Films that contain germanium: density of states near the Fermi level and surface energy

Calculations with PBEsol, performed in GPAW 26.7.0, provide the density of states near the Fermi level and surface energy of 11 films that contain germanium, which are shown in the table.

| crystal | crystal structure | film | DOS within 0.2 eV of the Fermi level (states/eV per atom) | surface energy (J/m²) |
|---|---|---|---|---|
| NiGe(010) | Pnma | 5.2 Å | 0.5 | 1.7 |
| Ta2GeTe(010) | Imm2 | 5.4 Å | 0.7 | 2.0 |
| NiPtGe2(010) | Pmc2_1 | 6.0 Å | 0.6 | 1.9 |
| BaPtGe(001) | P2_13 | 13.5 Å | 0.4 | 1.0 |
| Ge3Pb(11-20) | P3m1 | 6.3 Å | 0.5 | 0.6 |
| TiSiGe(001) | P2/c | 4.3 Å | 0.8 | 1.8 |
| Ni2SiGe(100) | P2_1 | 9.2 Å | 0.4 | 0.8 |
| Si3Ge2C(11-20) | P3m1 | 5.4 Å | 0.4 | 0.8 |
| TiGe2(010) | Immm | 7.0 Å | 0.6 | 1.6 |
| SrNi2Ge2(100) | I4/mmm | 8.3 Å | 0.6 | 1.2 |
| TaGe2(0001) | P6_222 | 13.5 Å | 0.6 | 2.0 |

A higher density of states near the Fermi level usually goes together with a higher surface energy in this table. A case that does not fit is that of Ge3Pb(11-20) and BaPtGe(001). The density of states near the Fermi level is 0.5 states/eV per atom for Ge3Pb(11-20) and 0.4 states/eV per atom for BaPtGe(001), and the surface energy is 0.6 J/m² and 1.0 J/m², so the crystal with the higher density of states near the Fermi level here has the lower surface energy.